**Maximum gap near the Fermi level and distance to the site's neighbours calculated for point defects in crystals that contain selenium**

We consider 8 point defects in crystals that contain selenium. Their maximum gap near the Fermi level and distance to the site's neighbours were calculated at the PBE level with GPAW 26.7.0 and are listed in the table.

| crystal | crystal structure | defect | max. gap near the Fermi level (eV) | mean distance to neighbours (Å) |
|---|---|---|---|---|
| Bi2Se3 | – | 16.7% Cl, sheet | 0.58 | 3.16 |
| ScSnSe2I | I-4m2 | In-doped, cell of 25 atoms | 0.42 | 3.07 |
| SnSe2 | – | 7.14% Br, sheet | 0.82 | 2.98 |
| HfSeS | – | As-doped, sheet, cell of 36 atoms | 0.69 | 2.64 |
| Mo2TeSeS2 | – | 16.7% As, sheet | 1.15 | 2.58 |
| GaSe | – | 5.56% As, sheet | 1.24 | 2.44 |
| MoSeS | – | 25% P, sheet | 1.22 | 2.42 |
| ZnCdSeS | Pmm2 | Al-doped, cell of 32 atoms | 0.92 | 2.39 |

Crystals with a larger maximum gap near the Fermi level tend to have a smaller distance to the site's neighbours, although the trend is not strict. GaSe with 5.56% As runs against this trend. Its maximum gap near the Fermi level is larger than that of Al-doped ZnCdSeS (1.24 eV against 0.92 eV), yet its distance to the site's neighbours is larger (2.44 Å against 2.39 Å). Among these crystals, GaSe with 5.56% As has the largest maximum gap near the Fermi level, 1.24 eV, and In-doped ScSnSe2I the smallest, 0.42 eV.